Computed density of states near the Fermi level and work function of films with (100) faces

The following 11 films with (100) faces were calculated with PBEsol in Quantum ESPRESSO, and the table reports their density of states near the Fermi level and work function.

<table>
<tr><th>crystal</th><th>crystal structure</th><th>film</th><th>DOS within 0.2 eV of the Fermi level (states/eV per atom)</th><th>work function (eV)</th></tr>
<tr><td>Ti2N(100)</td><td>rutile</td><td>4.9 Å</td><td>1.5</td><td>3.41</td></tr>
<tr><td>TaVN2(100)</td><td>Imm2</td><td>4.3 Å</td><td>1.0</td><td>4.04</td></tr>
<tr><td>PdIrGe(100)</td><td>P4/nmm</td><td>3.8 Å</td><td>0.9</td><td>5.06</td></tr>
<tr><td>Zr3Ta5Nb2N5(100)</td><td>–</td><td>8 Å, Nb at the surface</td><td>0.8</td><td>4.21</td></tr>
<tr><td>Ti2Al3Ga3(100)</td><td>–</td><td>8 Å, Al at the surface</td><td>0.7</td><td>4.45</td></tr>
<tr><td>W2Mo3(100)</td><td>–</td><td>13 Å, Mo at the surface</td><td>0.7</td><td>4.21</td></tr>
<tr><td>SnP(100)</td><td>I4mm</td><td>5.7 Å</td><td>0.7</td><td>4.81</td></tr>
<tr><td>ZrTiSi2Ge2(100)</td><td>C2</td><td>4.4 Å</td><td>0.6</td><td>4.16</td></tr>
<tr><td>Ga13W6Ge2(100)</td><td>–</td><td>14 Å, Ge at the surface</td><td>0.5</td><td>4.57</td></tr>
<tr><td>ZrHfSi2(100)</td><td>Pmn2_1</td><td>7.5 Å</td><td>0.5</td><td>3.64</td></tr>
<tr><td>SnPb(100)</td><td>Pmma</td><td>11.9 Å</td><td>0.4</td><td>4.25</td></tr>
</table>

Within this table, knowing the density of states near the Fermi level of a crystal gives little indication of its work function. The 3 crystals that contain nitrogen have a mean work function of 3.89 eV, compared with 4.39 eV for the others. Of all entries, PdIrGe(100) shows the largest work function (5.06 eV). At the other end stands Ti2N(100), with 3.41 eV.